## Crystals that contain iron and their calculated maximum atomic spin moment and degree of spin polarisation near the Fermi level

The table below gives the maximum atomic spin moment and degree of spin polarisation near the Fermi level of 6 crystals that contain iron, as calculated with r2SCAN+rVV10 in VASP. These calculations start from structures that had been relaxed with PBEsol. The column of mean atomic mass is derived from the chemical formulae rather than from the calculations.

| crystal | structure | mean atomic mass (u) | max. spin moment of an atom (μB) | degree of spin polarisation (%) |
|---|---|---|---|---|
| LaFe2BiO6 | R3 | 55.6 | 3.86 | 100.0 |
| AlFe2BiO6 | R3 | 44.4 | 3.91 | 100.0 |
| Fe2CoNi | P4/mmm | 57.3 | 2.85 | 71.0 |
| ScFe2BiO6 | R3 | 46.2 | 3.83 | 24.2 |
| TiFe2BiO6 | R3 | 46.5 | 3.92 | 100.0 |
| Fe2CoPd | P4/mmm | 69.3 | 3.01 | 68.4 |

The maximum atomic spin moment generally increases with the degree of spin polarisation near the Fermi level. Where the degree of spin polarisation near the Fermi level is higher, the maximum atomic spin moment is for the most part larger too. The tendency does not hold for Fe2CoNi and ScFe2BiO6. With a degree of spin polarisation near the Fermi level of 71.0 %, Fe2CoNi lies above ScFe2BiO6 at 24.2 %, yet the maximum atomic spin moment of Fe2CoNi is smaller, with 2.85 μB against 3.83 μB.

Calculations of this kind do not show whether all of these crystals can be made, and some of them exist only on paper.